Calculated volume per atom, maximum atomic spin moment and formation energy of crystals of space group Fddd

For 14 crystals of space group Fddd we list here the volume per atom, maximum atomic spin moment and formation energy, which were obtained from calculations with PBE+U, carried out in VASP.

```
crystal      volume per atom (Å³)  max. spin moment of an atom (μB)  formation energy (eV/atom)
BaGdAuSi3                   23.17                               7.0                       -0.60
Gd2TlSi3                    22.30                               6.9                       -0.31
GdPd2C2                     14.58                               6.9                        0.43
Eu2AgSi3                    23.30                               6.7                       -0.49
EuCu2P4                     18.31                               6.7                       -0.47
K2NaMn2O4                   16.50                               4.3                       -1.76
Mn2HgO4                     12.86                               3.9                       -1.61
Mn2CdO4                     12.54                               3.9                       -1.87
Mn2Ag4O5                    13.59                               3.9                       -0.97
Mn2ZnO4                     11.30                               3.9                       -1.98
FeHgO2                      12.96                               3.7                       -0.93
BaMn2As2O10                 13.36                               3.7                       -1.92
Cr2Ag4O5                    13.78                               2.9                       -1.03
Ca2VAg3O6                   13.19                               0.0                       -1.87
```

A tendency can be seen between the two properties, in that a larger volume per atom usually comes with a higher formation energy. A departure from this tendency is seen for BaGdAuSi3 and GdPd2C2. Of the two, BaGdAuSi3 has the larger volume per atom, 23.17 Å³ compared with 14.58 Å³, whereas its formation energy, -0.60 eV/atom, is lower than the 0.43 eV/atom of GdPd2C2. Grouping the crystals shows a mean volume per atom of 22.92 Å³ for the 3 that contain silicon, set against 13.91 Å³ for all the others.